The table lists the electron affinity, surface energy, ionisation energy and mean nearest-neighbour distance of 12 films with (11-20) faces, calculated with PBEsol in Quantum ESPRESSO.

| crystal | crystal structure | film | electron affinity (eV) | surface energy (J/m²) | ionisation energy (eV) | mean nearest-neighbour distance (Å) |
|---|---|---|---|---|---|---|
| BaCaS2(11-20) | R-3m | 4.2 Å | 1.69 | 0.6 | 4.470 | 2.71 |
| ScAlN2(11-20) | P3m1 | 6.7 Å | 2.17 | 1.6 | 4.444 | 1.89 |
| K4ZnAs2(11-20) | R-3m | 11.4 Å | 2.30 | 0.3 | 2.837 | 2.83 |
| ZnS(11-20) | R3m | 5.7 Å | 3.48 | 0.5 | 6.137 | 2.26 |
| TiSiC2(11-20) | P6_3mc | 6.3 Å | 3.53 | 2.0 | 4.229 | 1.86 |
| CaCd2P2(11-20) | P-3m1 | 8.5 Å | 3.62 | 0.8 | 4.338 | 2.64 |
| ScInN2(11-20) | R-3m | 9.8 Å | 3.77 | 2.2 | 4.265 | 2.15 |
| LiNbO3(11-20) | R3c | 10.3 Å | 3.86 | 1.1 | 6.992 | 1.88 |
| GeTe(11-20) | R3m | 6.2 Å | 4.41 | 0.5 | 4.780 | 2.67 |
| In3AsPN(11-20) | P3m1 | 6.0 Å | 4.51 | 0.6 | 5.001 | 2.34 |
| InGaZnO4(11-20) | R3m | 6.6 Å | 4.77 | 1.1 | 6.382 | 1.94 |
| AlGa2In2P5(11-20) | R3m | 6.0 Å | 4.90 | 0.8 | 5.399 | 2.38 |

The extremes of the surface energy were 2.2 J/m² for ScInN2(11-20) and 0.3 J/m² for K4ZnAs2(11-20). Across the table, the mean nearest-neighbour distance mostly decreased where the surface energy increased. One deviation concerned CaCd2P2(11-20) and ZnS(11-20). Although CaCd2P2(11-20) had the higher surface energy, with 0.8 J/m² against 0.5 J/m², its mean nearest-neighbour distance (2.64 Å) was larger than that of ZnS(11-20) (2.26 Å). A second deviation was observed for ScInN2(11-20), whose surface energy of 2.2 J/m² exceeded the 1.1 J/m² of LiNbO3(11-20), and whose mean nearest-neighbour distance of 2.15 Å was nonetheless larger than that of LiNbO3(11-20) (1.88 Å). The mean surface energy was 1.5 J/m² among the 3 crystals that contain nitrogen and 0.9 J/m² among the others.